In the table that follows, each of 17 crystals that contain oxygen is listed with its effective electron mass and band gap, as calculated in VASP with LMBJ. Before these calculations, the structures were relaxed with r2SCAN, a different method.

| crystal | structure | electron mass (mₑ) | band gap (eV) |
|---|---|---|---|
| Zn2AlAgS2O2 | Fmm2 | 0.335 | 1.617 |
| Zn3CdO4 | R-3m | 0.310 | 2.229 |
| Zn2AlAgSO3 | Cm | 0.341 | 2.125 |
| BaHfSb2O8 | P-3m1 | 0.558 | 4.653 |
| BaHfP2O8 | P-3m1 | 0.913 | 6.513 |
| Zr3HfO8 | R-3m | 1.302 | 4.723 |
| CaZn3O4 | R-3m | 0.383 | 3.640 |
| Si2GeSnO8 | Cmmm | 0.370 | 4.464 |
| Zn2AlAgO4 | I-42m | 0.386 | 2.009 |
| Zn2AlAgS3O | Cm | 0.309 | 2.439 |
| SrMgTi2O6 | Fm-3m | 0.773 | 3.037 |
| SrCd2O3 | Immm | 0.344 | 1.755 |
| SrZn2O3 | Immm | 0.395 | 3.173 |
| SrCa2O3 | Immm | 0.796 | 4.892 |
| HfSi2SnO8 | Cmmm | 0.463 | 4.672 |
| Si2SnPbO8 | Cmmm | 0.315 | 2.575 |
| BaHfAs2O8 | P-3m1 | 0.631 | 5.926 |

If we order the crystals by effective electron mass, the band gap mostly increases along the list, so a larger effective electron mass tends to come with a larger band gap. One exception is Zn2AlAgO4 compared with Si2SnPbO8. Its effective electron mass of 0.386 mₑ exceeds the 0.315 mₑ of Si2SnPbO8, while its band gap of 2.009 eV is smaller than the 2.575 eV of Si2SnPbO8.

The same kind of reversal occurs for SrCd2O3 relative to Zn2AlAgS3O. Here SrCd2O3 is the crystal with the larger effective electron mass, 0.344 mₑ as opposed to 0.309 mₑ, while its band gap turns out to be smaller than that of Zn2AlAgS3O (1.755 eV against 2.439 eV). Averaging the band gap over the 3 crystals that contain barium gives 5.697 eV, compared with 3.096 eV for the rest.